This table covers 7 crystals of space group Cmmm that contain chlorine. It shows the lattice parameter b and band gap of each. The values were computed with PBEsol, using the unnamed code.

<table>
<tr><th>crystal</th><th>b (Å)</th><th>band gap (eV)</th></tr>
<tr><td>Cs2PtI2Cl2</td><td>11.813</td><td>1.419</td></tr>
<tr><td>Cs2InAgBr3Cl3</td><td>10.907</td><td>0.000</td></tr>
<tr><td>Li2MnCl4</td><td>10.270</td><td>1.609</td></tr>
<tr><td>Li2FeCl4</td><td>10.182</td><td>0.000</td></tr>
<tr><td>Li2CoCl4</td><td>10.169</td><td>0.000</td></tr>
<tr><td>Li2NiCl4</td><td>10.053</td><td>0.992</td></tr>
<tr><td>RbKAl2Cl8</td><td>9.029</td><td>3.629</td></tr>
</table>

No clear link between the band gap and the lattice parameter b appears in this table. With PBEsol, calculated band gaps tend to be smaller than measured band gaps.